## Carbon-doped crystals: calculated density of states near the Fermi level, change in volume per atom and distance to the site's neighbours

Listed below are 9 carbon-doped crystals together with their density of states near the Fermi level, change in volume per atom and distance to the site's neighbours, as calculated with r2SCAN in the unnamed plane-wave code.

| crystal | crystal structure | defect | DOS within 0.4 eV of the Fermi level (states/eV per atom) | change in volume (%) | mean distance to neighbours (Å) |
|---|---|---|---|---|---|
| ZrN | rock salt | C-doped, cell of 32 atoms | 0.310 | 0.5 | 2.280 |
| Zr4HfTiN6 | Cm | C-doped, cell of 36 atoms | 0.278 | 0.5 | 2.277 |
| Hf6O | P-31c | C-doped, cell of 42 atoms | 0.522 | 0.5 | 2.259 |
| WMoN2 | P6_3/mmc | C-doped, cell of 32 atoms | 0.363 | 0.2 | 2.165 |
| Mn3N2 | I4/mmm | C-doped, cell of 40 atoms | 0.313 | −0.3 | 2.056 |
| WN | wurtzite | C-doped, cell of 36 atoms | 0.623 | 0.5 | 2.037 |
| ZrB2 | P6/mmm | C-doped, cell of 24 atoms | 0.138 | −1.0 | 1.789 |
| ScNbB2 | Pmn2_1 | C-doped, cell of 32 atoms | 0.491 | −0.9 | 1.766 |
| YB6 | Pm-3m | C-doped, cell of 28 atoms | 0.123 | −0.8 | 1.652 |

There is a general tendency for the change in volume per atom to be larger where the distance to the site's neighbours is larger. The tendency breaks down for C-doped WMoN2 and C-doped WN: C-doped WMoN2 has the larger distance to the site's neighbours of the two (2.165 Å against 2.037 Å), yet its change in volume per atom (0.2 %) is smaller than that of C-doped WN (0.5 %). If we separate out the 3 crystals that contain boron, their mean change in volume per atom comes to −0.9 %, while the rest average 0.3 %. Although C-doped Mn3N2 and C-doped WN share nearly the same distance to the site's neighbours (2.056 Å versus 2.037 Å), they differ clearly in change in volume per atom, at −0.3 % and 0.5 %.